For 17 crystals of two elements, the density and mean nearest-neighbour distance were calculated with PET-OMat-S, using UPET, and are given below. The mean atomic mass in the table was not a result of the calculations but followed from the formula.

```
crystal               density (g/cm³)  mean atomic mass (u)  mean nearest-neighbour distance (Å)
ZrRu2 (P6_3/mmc)                9.807                 97.79                               2.6976
FeSi (C2/m)                     5.745                 41.97                               2.3461
Ni3Pd (Pmmm)                    9.767                 70.62                               2.4882
InBi (R-3m)                     8.828                161.90                               3.4945
Cr3Ga (Pm-3n)                   7.754                 56.43                               2.3625
NiCu3 (Pmm2)                    9.006                 62.33                               2.5085
LaH3 (Fm-3m)                    5.455                 35.48                               2.4119
SnBi (R-3m)                     9.053                163.84                               3.4591
PtS (P4_2/m)                   10.767                113.57                               2.3365
CoP (WC type)                   6.174                 44.95                               2.2992
GdNi2 (cubic Laves)             9.853                 91.55                               2.6848
Co3Cu2 (P3m1)                   8.991                 60.78                               2.4658
SiGe7 (Pmm2)                    4.756                 67.06                               2.4619
LaPt (Cmcm)                    10.872                167.00                               3.0482
PbO (CsCl type)                11.206                111.60                               2.7799
CrSi2 (P6_422)                  5.042                 36.06                               2.4706
In2Ni (antifluorite)            7.910                 96.11                               2.6988
```

Where the mean atomic mass was higher, the mean nearest-neighbour distance was usually larger too. The tendency did not hold for PtS and NiCu3. PtS had a mean atomic mass of 113.57 u and a mean nearest-neighbour distance of 2.3365 Å, while NiCu3 had 62.33 u and 2.5085 Å, so the higher mean atomic mass came with the smaller mean nearest-neighbour distance. The mean nearest-neighbour distance ranged from 2.2992 Å for CoP to 3.4945 Å for InBi.